**Mean nearest-neighbour distance and maximum atomic spin moment for a set of films that contain cobalt**

This table covers 16 films that contain cobalt. The mean nearest-neighbour distance and maximum atomic spin moment shown for each were calculated with PBE, with VASP as the code.

| crystal | crystal structure | film | mean nearest-neighbour distance (Å) | max. spin moment of an atom (μB) |
|---|---|---|---|---|
| EuCo2Si2(101) | I4/mmm | 10.9 Å | 2.3767 | 6.489 |
| Fe2CoPd(110) | P4/mmm | 5.8 Å | 2.4640 | 3.012 |
| FeCo(010) | Amm2 | 4.0 Å | 2.3744 | 2.784 |
| Fe3Co(010) | Cmmm | 4.0 Å | 2.3937 | 2.741 |
| Co2Pd(10-10) | CdI2 type | 4.6 Å | 2.3861 | 1.936 |
| CoAg(11-20) | WC type | 9.5 Å | 2.4915 | 1.860 |
| Co2Cu(100) | C2/m | 9.0 Å | 2.4332 | 1.746 |
| CoCu2(0001) | P-3m1 | 6.3 Å | 2.5201 | 1.574 |
| FeCo2Se4(001) | C2/m | 10.7 Å | 2.2704 | 1.534 |
| CoNiSi(110) | half-Heusler | 3.8 Å | 2.3043 | 1.171 |
| Al4Co(10-11) | R-3m | 9.8 Å | 2.5232 | 0.749 |
| Co2MoB4(100) | Immm | 4.5 Å | 1.9118 | 0.710 |
| TiGaCo2(110) | – | 8 Å, Ga at the surface | 2.4743 | 0.675 |
| CoSi(110) | CsCl type | 5.9 Å | 2.3653 | 0.181 |
| CoTe2(010) | – | 9 Å, Te at the surface | 2.5126 | 0.065 |
| CoMoSi(110) | half-Heusler | 5.9 Å | 2.3279 | 0.000 |

Comparing the mean nearest-neighbour distance with the maximum atomic spin moment across the table shows no clear pattern. EuCo2Si2(101) and FeCo(010) have nearly the same mean nearest-neighbour distance (2.3767 Å and 2.3744 Å), but clearly different maximum atomic spin moments: 6.489 μB for EuCo2Si2(101) and 2.784 μB for FeCo(010).